We calculated the lattice parameter a, band gap and minimum optical phonon frequency of 6 crystals of space group R-3m that contain lead with PBE, running the calculations in the unnamed plane-wave code. The table gathers the results. The mean atomic mass was not calculated in the usual sense. You can get it from the formula alone.

```
crystal     a (Å)  band gap (eV)  mean atomic mass (u)  min. optical phonon at Γ (cm⁻¹)
GaHg2PtPb2  4.727          0.000                180.06                               27
SrPbCl4     4.992          4.148                 72.77                               38
Pb4SeS3     4.285          0.470                125.49                               31
CdPbTe2     4.492          0.000                143.70                               35
Pb2SeS      4.322          0.454                131.36                               33
SnPb        3.473          0.000                162.95                               31
```

There is a tendency here, though not a strict law. A higher mean atomic mass generally goes with a lower minimum optical phonon frequency. Not every pair follows this rule. CdPbTe2 has a higher mean atomic mass than Pb4SeS3 (143.70 u against 125.49 u), yet its minimum optical phonon frequency is higher: 35 cm⁻¹ against 31 cm⁻¹. Of all the crystals listed, SrPbCl4 has the highest minimum optical phonon frequency and GaHg2PtPb2 the lowest minimum optical phonon frequency, with 38 cm⁻¹ and 27 cm⁻¹. With PBE, calculated band gaps are usually smaller than those found by measurement.